I calculated the density and volume per atom of 15 crystals that contain gold with PET-OMat-S, using UPET, and collected the results in the table below. Whether each of these crystals can be made is not something these calculations can tell. A few exist only on paper.

| crystal | density (g/cm³) | volume per atom (Å³) |
|---|---|---|
| Cu2AuAsSe3S (Cm) | 6.116 | 22.671 |
| Al3Au (P6_3/mmc) | 6.340 | 18.198 |
| Al4NiAu (Cccm) | 6.371 | 15.794 |
| InAuO (Cmme) | 8.302 | 21.855 |
| MnAl5Co2AuPt (Pm) | 8.642 | 13.445 |
| ScAuC (P6_3mc) | 9.172 | 15.324 |
| Au4SiPbP4 (Amm2) | 9.179 | 20.752 |
| La2AuPt3Si2Sn2 (C2) | 10.270 | 21.887 |
| AuPd2Sn2 (P3m1) | 10.645 | 20.192 |
| Ag2AuSb (P3m1) | 10.906 | 20.345 |
| Fe3Au (Cu3Au type) | 11.294 | 13.398 |
| AgAuPd2 (C2/m) | 13.033 | 16.490 |
| Au3Pd3Sn2 (Amm2) | 13.306 | 17.902 |
| Au3Sn (I4/mmm) | 15.045 | 19.581 |
| Au3Ge (Fm-3m) | 15.132 | 18.204 |

The density and the volume per atom appear unrelated in this set of crystals. I compute density as the mean atomic mass over the volume per atom. For a mass in u and a volume in Å³, the factor 1.6605 converts the result to g/cm³. Of the crystals in the table, 3 contain aluminium. Their mean volume per atom is 15.812 Å³, while the others average 19.050 Å³. I find the largest volume per atom for Cu2AuAsSe3S (22.671 Å³) and the smallest volume per atom for Fe3Au (13.398 Å³). For ScAuC I get a density of 9.172 g/cm³ and for Au4SiPbP4 one of 9.179 g/cm³, nearly the same. The volume per atom, however, is 15.324 Å³ for ScAuC and 20.752 Å³ for Au4SiPbP4.